For 10 crystals of space group C2/m, the table lists band gaps. These are calculated values, obtained with HSEsol in VASP. These calculations start from structures relaxed earlier with PBE. The mean atomic masses come straight from the chemical formulae rather than from the calculations.

| crystal | band gap (eV) | mean atomic mass (u) |
|---|---|---|
| Al2O3 | 6.199 | 20.4 |
| MnH4Cl2O2 | 4.886 | 18.0 |
| ZrSi3O8 | 4.727 | 25.3 |
| NiH4Cl2O2 | 4.174 | 18.4 |
| MgV2O6 | 3.878 | 24.7 |
| TiGe3O8 | 3.322 | 32.8 |
| Ge3SnO8 | 2.621 | 38.7 |
| NaCuO2 | 2.383 | 29.6 |
| Mg2ZnCd3O6 | 1.965 | 45.6 |
| Pb6Se5S | 0.818 | 139.2 |

The band gap is largest for Al2O3, at 6.199 eV, and smallest for Pb6Se5S, at 0.818 eV. Broadly, the larger the band gap, the lower the mean atomic mass, though the rule is not strict. The trend breaks down for Al2O3 and MnH4Cl2O2. Although Al2O3 has the larger band gap of the two (6.199 eV and 4.886 eV), its mean atomic mass is higher than that of MnH4Cl2O2 (20.4 u and 18.0 u).